**Calculated values for crystals of space group Fd-3m that contain oxygen: band gap, lattice parameter a, density and formation energy**

For 13 crystals of space group Fd-3m that contain oxygen, the band gap, lattice parameter a, density and formation energy were computed with Quantum ESPRESSO 7.5 using PBE. The values are collected in the table below.

| crystal | band gap (eV) | a (Å) | density (g/cm³) | formation energy (eV/atom) |
|---|---|---|---|---|
| Hg2Pt2O7 | 0.00 | 10.30 | 10.978 | -0.4060 |
| Hg2Os2O7 | 0.00 | 10.37 | 10.653 | -0.7413 |
| Hg2Ru2O7 | 0.00 | 10.29 | 8.713 | -0.6893 |
| Sn2Bi2O7 | 2.73 | 10.76 | 8.193 | -1.4087 |
| Cd2Bi2O7 | 0.00 | 10.84 | 7.864 | -0.8629 |
| CdNiO2 | 0.00 | 9.00 | 7.414 | -0.6994 |
| CsW2O6 | 0.00 | 10.44 | 6.970 | -2.1479 |
| Zr2CO | 0.00 | 9.34 | 6.863 | -1.8330 |
| Cd2Sb2O7 | 0.37 | 10.45 | 6.754 | -1.2772 |
| Nb2Cd2O7 | 1.98 | 10.49 | 6.022 | -2.1093 |
| La2Zr2O7 | 4.00 | 10.86 | 5.931 | -3.5093 |
| Y2Zr2O7 | 2.91 | 10.55 | 5.346 | -3.4813 |
| Fe3O4 | 0.00 | 8.40 | 5.185 | -1.2978 |

Crystals with a larger lattice parameter a tend to have a larger band gap as well. The tendency is not without exceptions. Thus Cd2Bi2O7 has a larger lattice parameter a than Cd2Sb2O7 (10.84 Å against 10.45 Å), yet its band gap is smaller: 0.00 eV compared with 0.37 eV. At the upper end of the lattice parameter a values stands La2Zr2O7 with 10.86 Å. The lower end is held by Fe3O4, with 8.40 Å.